GPAW 26.7.0 was used with PBE for all entries. The table holds formation energy, volume per atom and density. It covers 15 crystals that contain aluminium.

| crystal | structure | formation energy (eV/atom) | volume per atom (Å³) | density (g/cm³) |
|---|---|---|---|---|
| Al5GaPN5 | P3m1 | −0.97 | 12.156 | 3.5 |
| Ti2TaNbAl4Ru8 | I4/mmm | −0.71 | 14.451 | 9.2 |
| Al2RhIr | P4/mmm | −0.98 | 13.689 | 10.6 |
| AlInO3 | P6_3/mmc | −2.23 | 11.253 | 5.6 |
| AlInBi2 | P3m1 | 0.05 | 36.396 | 6.4 |
| La2AlFeO6 | C2/m | −2.78 | 11.902 | 6.4 |
| Sc4Al3Cu | Im-3m | −0.40 | 19.036 | 3.5 |
| AlIrMo6 | Pm-3 | −0.17 | 15.425 | 10.7 |
| AlGa5As5P | P3m1 | −0.36 | 23.445 | 4.6 |
| Al3Ni5Ge2 | P4/mmm | −0.42 | 12.473 | 6.9 |
| BaAl2Si2 | Pnma | −0.31 | 23.632 | 3.5 |
| TaNbAl6 | C2/m | −0.37 | 15.994 | 5.7 |
| MgAl2Cu | Cmcm | −0.19 | 16.669 | 3.5 |
| Ti2AlC | P6_3/mmc | −0.74 | 13.986 | 4.0 |
| Al2Sn | I4/mmm | 0.15 | 20.712 | 4.6 |

Among these crystals, AlInBi2 has the largest volume per atom. AlInO3 has the smallest one. There is a trend here. Where the formation energy is higher, the volume per atom is mostly larger as well. Not every pair fits. AlIrMo6 has the higher formation energy, −0.17 eV/atom compared with −0.40 eV/atom for Sc4Al3Cu. Its volume per atom, 15.425 Å³, is smaller than the 19.036 Å³ of Sc4Al3Cu.